The table lists the elastic constant C13, elastic constant C12 and Young's modulus of 13 crystals that contain arsenic. All values were calculated with PBE+D3(BJ) in VASP.

```
crystal	structure	C13 (GPa)	C12 (GPa)	Young's modulus (GPa)
BiAsTe2S	R3m	27	22.09	65.8
MgZnAsI	P3m1	6	32.62	28.6
InBAsN	P-6m2	5	148.35	66.2
TiAsCl	P3m1	10	24.36	58.9
AlAs	wurtzite	36	51.38	99.0
PtAsBr	P3m1	27	39.43	47.0
RhAsI	P3m1	38	50.08	58.0
ScAsTe2Se	R3m	34	25.69	84.6
Be2AsI	P3m1	5	42.79	57.7
SbAsSe3	R3m	26	26.87	70.4
ZrAsBr	P3m1	9	19.53	51.4
AlBAsN	P-6m2	5	144.19	116.1
BiAsTe2Se	R3m	28	20.54	67.6
```

The elastic constant C13 averages 30 GPa over the 3 crystals that contain tellurium. Over the rest it averages 17 GPa. The elastic constant C13 does not follow the elastic constant C12 in any clear way in this table.